# Films with (100) faces that contain copper: mean nearest-neighbour distance and surface energy

The table below lists the mean nearest-neighbour distance and surface energy of 15 films with (100) faces that contain copper, all calculated with MEAM in LAMMPS.

| crystal | crystal structure | film | mean nearest-neighbour distance (Å) | surface energy (J/m²) |
|---|---|---|---|---|
| Cu5Pt(100) | C2/m | 10.5 Å | 2.5431 | 1.262 |
| CuPt(100) | C2/m | 6.6 Å | 2.5418 | 1.901 |
| Cu2Pd5(100) | C2/m | 16.4 Å | 2.5355 | 1.342 |
| CuPd3(100) | I4/mmm | 3.8 Å | 2.5309 | 1.620 |
| CoCu4(100) | C2/m | 14.6 Å | 2.5172 | 1.444 |
| Cu2Pt(100) | I4/mmm | 5.5 Å | 2.5034 | 1.738 |
| NiCu5(100) | C2/m | 15.0 Å | 2.4985 | 1.442 |
| CoCu(100) | C2/m | 12.3 Å | 2.4826 | 1.405 |
| NiCu6(100) | C2/m | 8.4 Å | 2.4804 | 1.369 |
| NiCu(100) | C2/m | 8.1 Å | 2.4778 | 1.331 |
| CoCu2(100) | I4/mmm | 6.1 Å | 2.4764 | 1.590 |
| Ni3Cu(100) | I4/mmm | 7.1 Å | 2.4693 | 1.743 |
| Ni2Cu5(100) | C2/m | 4.1 Å | 2.4434 | 1.424 |
| Cu6Pt(100) | C2/m | 4.3 Å | 2.4318 | 1.189 |
| Co2Cu(100) | C2/m | 9.0 Å | 2.4220 | 1.676 |

No crystal here has a surface energy above that of CuPt(100), 1.901 J/m², and none falls below that of Cu6Pt(100), 1.189 J/m². This set of crystals reveals no clear connection between the surface energy and the mean nearest-neighbour distance.